# Calculated volume per atom and Fermi velocity of crystals of two elements

Calculated with WC in SIESTA, the volume per atom and Fermi velocity of 20 crystals of two elements are collected in the table below. From the formula alone follows the mean atomic mass, which is therefore not a calculated quantity.

```
crystal,volume per atom (Å³),mean atomic mass (u),mean Fermi velocity (×10⁵ m/s)
AuBi3 (P4/mmm),30.6,206,11.043
AgW3 (Cu3Au type),15.8,165,6.350
NbRe3 (Cmmm),15.4,163,5.192
AgW2 (Fmmm),16.2,159,5.135
SrTl (CsCl type),33.1,146,7.759
In2Au (antifluorite),23.8,142,11.621
NiAu (CsCl type),13.8,128,2.265
NiW (P4/mmm),13.0,121,4.200
WN (WC type),10.2,99,7.255
ScAg2 (I4/mmm),18.1,87,5.152
AlRh (CsCl type),13.3,65,5.150
CoCu (WC type),10.9,61,3.141
TiZn3 (Cu3Au type),14.2,61,3.669
TiGa (P4/mmm),15.3,59,4.213
MnNi (CsCl type),11.9,57,3.295
MgCu2 (I4/mmm),13.7,50,10.501
SiGe (NiAs type),18.1,50,11.364
AlCo (CsCl type),11.4,43,3.178
CaSi2 (CdI2 type),21.1,32,6.586
LiAl2 (fluorite),18.1,20,10.923
```

The volume per atom and the Fermi velocity tend to rise together: crystals with a larger volume per atom mostly show a higher Fermi velocity. With a volume per atom of 14.2 Å³, TiZn3 exceeds WN (10.2 Å³) in this respect, yet the Fermi velocity of TiZn3, 3.669 ×10⁵ m/s, is lower than that of WN, 7.255 ×10⁵ m/s.

Consider NiAu and MgCu2: the volumes per atom are nearly equal, 13.8 Å³ and 13.7 Å³, but the Fermi velocities are 2.265 ×10⁵ m/s and 10.501 ×10⁵ m/s. Averaged over the 3 crystals that contain gold, the volume per atom comes to 22.7 Å³. For the others the mean is 15.9 Å³.